**Crystals of space group I-42m compared by band gaps**

The table below lists the band gaps of 10 crystals of space group I-42m, calculated with HSE06@PBE in GPAW 26.7.0. The structures used here come from an earlier relaxation with PBE. Unlike the other columns, the mean atomic mass is not computed but simply read off from the formula.

| crystal | mean atomic mass (u) | band gap (eV) |
|---|---|---|
| Zr3HfO8 | 48.3 | 6.17 |
| SrCaZr2O6 | 40.6 | 5.67 |
| KLaZr2O6 | 45.6 | 5.58 |
| LaYAl2O6 | 37.8 | 5.43 |
| Hf3SnO8 | 65.2 | 5.24 |
| Rb3NbSe4 | 83.1 | 3.14 |
| AgIO4 | 49.8 | 2.07 |
| Li3PTe4 | 70.3 | 1.50 |
| GaInTl2Se4 | 113.6 | 1.16 |
| Tl2CdGeTe4 | 138.0 | 0.86 |

The band gap ranges from 0.86 eV for Tl2CdGeTe4 up to 6.17 eV for Zr3HfO8. In general, where the mean atomic mass is higher, the band gap is smaller, with some exceptions. Zr3HfO8 and LaYAl2O6 go against this: Zr3HfO8 has a mean atomic mass of 48.3 u and LaYAl2O6 one of 37.8 u, but the band gap is 6.17 eV for Zr3HfO8 and 5.43 eV for LaYAl2O6, so that of Zr3HfO8 is larger. Averaged over the 6 crystals that contain oxygen, the band gap is 5.03 eV. For the rest it is 1.67 eV.